**Calculated defect formation energy and maximum atomic spin moment of nitrogen interstitials in crystals that contain nitrogen**

The table below lists defect formation energy and maximum atomic spin moment for 16 nitrogen interstitials in crystals that contain nitrogen. All values were calculated at the PBEsol level with Quantum ESPRESSO 7.5.

```json
[
  {"crystal": "Al2GaN3", "crystal structure": "P-3m1", "defect": "N interstitial, cell of 25 atoms", "defect formation energy (eV)": 4.864, "max. spin moment of an atom (μB)": 0.139},
  {"crystal": "AlN", "crystal structure": "wurtzite", "defect": "N interstitial, cell of 37 atoms", "defect formation energy (eV)": 4.660, "max. spin moment of an atom (μB)": 0.275},
  {"crystal": "Mg3NF3", "crystal structure": "Pm-3m", "defect": "N interstitial, cell of 29 atoms", "defect formation energy (eV)": 4.397, "max. spin moment of an atom (μB)": 0.214},
  {"crystal": "Hf3N4", "crystal structure": "I-43d", "defect": "N interstitial, cell of 29 atoms", "defect formation energy (eV)": 4.160, "max. spin moment of an atom (μB)": 0.145},
  {"crystal": "GaAlN2", "crystal structure": "R-3m", "defect": "N interstitial, cell of 33 atoms", "defect formation energy (eV)": 3.943, "max. spin moment of an atom (μB)": 0.111},
  {"crystal": "Ga2InN3", "crystal structure": "P3m1", "defect": "N interstitial, cell of 25 atoms", "defect formation energy (eV)": 3.896, "max. spin moment of an atom (μB)": 0.243},
  {"crystal": "AlGa3In2N6", "crystal structure": "Cm", "defect": "N interstitial, cell of 25 atoms", "defect formation energy (eV)": 3.667, "max. spin moment of an atom (μB)": 0.298},
  {"crystal": "Ga3In2N5", "crystal structure": "R3m", "defect": "N interstitial, cell of 31 atoms", "defect formation energy (eV)": 3.414, "max. spin moment of an atom (μB)": 0.225},
  {"crystal": "Sc3In2N5", "crystal structure": "C2/m", "defect": "N interstitial, cell of 31 atoms", "defect formation energy (eV)": 3.091, "max. spin moment of an atom (μB)": 0.161},
  {"crystal": "YAl4GaN6", "crystal structure": "Cm", "defect": "N interstitial, cell of 37 atoms", "defect formation energy (eV)": 3.071, "max. spin moment of an atom (μB)": 0.257},
  {"crystal": "Sc3GaInN5", "crystal structure": "Cm", "defect": "N interstitial, cell of 31 atoms", "defect formation energy (eV)": 2.517, "max. spin moment of an atom (μB)": 0.176},
  {"crystal": "Sc2AlGaN4", "crystal structure": "P3m1", "defect": "N interstitial, cell of 33 atoms", "defect formation energy (eV)": 2.492, "max. spin moment of an atom (μB)": 0.180},
  {"crystal": "YScN2", "crystal structure": "P3m1", "defect": "N interstitial, cell of 37 atoms", "defect formation energy (eV)": 2.404, "max. spin moment of an atom (μB)": 0.143},
  {"crystal": "ScAlIn2N4", "crystal structure": "C2/m", "defect": "N interstitial, cell of 33 atoms", "defect formation energy (eV)": 2.344, "max. spin moment of an atom (μB)": 0.170},
  {"crystal": "Hf3Ge3N8", "crystal structure": "R3", "defect": "N interstitial, cell of 29 atoms", "defect formation energy (eV)": 1.431, "max. spin moment of an atom (μB)": 0.187},
  {"crystal": "AlGaPN", "crystal structure": "P3m1", "defect": "N interstitial, cell of 37 atoms", "defect formation energy (eV)": 0.465, "max. spin moment of an atom (μB)": 0.145}
]
```

No clear dependence of the maximum atomic spin moment on the defect formation energy can be read from the table. The N interstitial in Al2GaN3 has the highest defect formation energy in this set (4.864 eV). The lowest value is that of the N interstitial in AlGaPN (0.465 eV). All defects are treated as neutral, with energies for atoms exchanged with the pure elements.